Crystals that contain selenium: calculated volume per atom and formation energy

The volume per atom and formation energy given here for 16 crystals that contain selenium were obtained by calculation, with MACE-MPA-0+D3(BJ) as the method and MACE as the code. While the other values are calculated, the mean atomic mass is simply obtained from the chemical formula.

| crystal | structure | mean atomic mass (u) | volume per atom (Å³) | formation energy (eV/atom) |
|---|---|---|---|---|
| ZnBe3Te2SeS | Cm | 57.3 | 20.1 | −0.530 |
| Cd3SeS2 | P-3m1 | 80.1 | 20.9 | −0.590 |
| AlGaSe3 | C2/m | 66.7 | 22.1 | −0.684 |
| Zn2Pb3SeS4 | R3m | 96.0 | 22.7 | −0.545 |
| Nb2SeS3Br4 | Cm | 68.1 | 23.7 | −1.042 |
| Ga4TeSeS2 | P3m1 | 68.7 | 23.8 | −0.560 |
| GaAgSe2 | I-42d | 83.9 | 24.7 | −0.437 |
| InSe | Pnnm | 96.9 | 25.9 | −0.506 |
| Bi3AsSe6 | Cm | 117.6 | 27.0 | −0.358 |
| In3Sb3Te4SeS4 | Cm | 95.2 | 27.1 | −0.349 |
| In2SeS | P3m1 | 85.2 | 28.8 | −0.549 |
| InSeBr | Pnma | 91.2 | 30.5 | −0.743 |
| Mg4Te3Se | P3m1 | 69.9 | 31.3 | −0.906 |
| Cd5Hg3Te6SeS | P1 | 127.5 | 33.0 | −0.304 |
| K8SeS3 | Pm-3m | 40.7 | 33.7 | −1.167 |
| Ca4TeSe3 | Cm | 65.6 | 37.2 | −1.661 |

No clear connection between the volume per atom and the formation energy can be seen in these results. Among all entries, Ca4TeSe3 shows the largest volume per atom and ZnBe3Te2SeS the smallest volume per atom, with values of 37.2 Å³ and 20.1 Å³ respectively.